**Crystals that contain copper: Poisson's ratio, Young's modulus and phonon-limited resistivity at 300 K**

The table below gives the Poisson's ratio, Young's modulus and phonon-limited resistivity at 300 K of 11 crystals that contain copper. All values come from PBEsol calculations carried out in the unnamed code.

| crystal | structure | Poisson's ratio | Young's modulus (GPa) | resistivity from phonons at 300 K (μΩ cm) |
|---|---|---|---|---|
| Ti2Al2Cu2PtRh | P-4m2 | 0.38 | 129.4 | 76.63 |
| Ti2AlCu | P4mm | 0.29 | 162.1 | 58.49 |
| TiCu4Ag | F-43m | 0.30 | 185.1 | 58.32 |
| TiCu4Pt | F-43m | 0.32 | 206.0 | 26.53 |
| TiCu2Mo | Pmmm | 0.35 | 164.1 | 23.41 |
| AlCu2Ru | P-3m1 | 0.32 | 195.3 | 20.71 |
| AlCuAg | P3m1 | 0.35 | 105.8 | 6.71 |
| Al4Ni5Cu | P4/mmm | 0.35 | 160.7 | 6.67 |
| CuAuPd2 | P3m1 | 0.37 | 149.0 | 5.95 |
| InCuAg | half-Heusler | 0.42 | 41.9 | 4.92 |
| ZnCu | CsCl type | 0.38 | 102.0 | 4.39 |

For the Poisson's ratio, InCuAg marks the upper end of the table at 0.42, and Ti2AlCu marks the lower end at 0.29. The table shows a general tendency for the Young's modulus to drop as the Poisson's ratio grows. One exception concerns TiCu4Pt and Ti2AlCu: TiCu4Pt has the higher Poisson's ratio, 0.32 compared with 0.29, but its Young's modulus, 206.0 GPa, is higher than the 162.1 GPa of Ti2AlCu.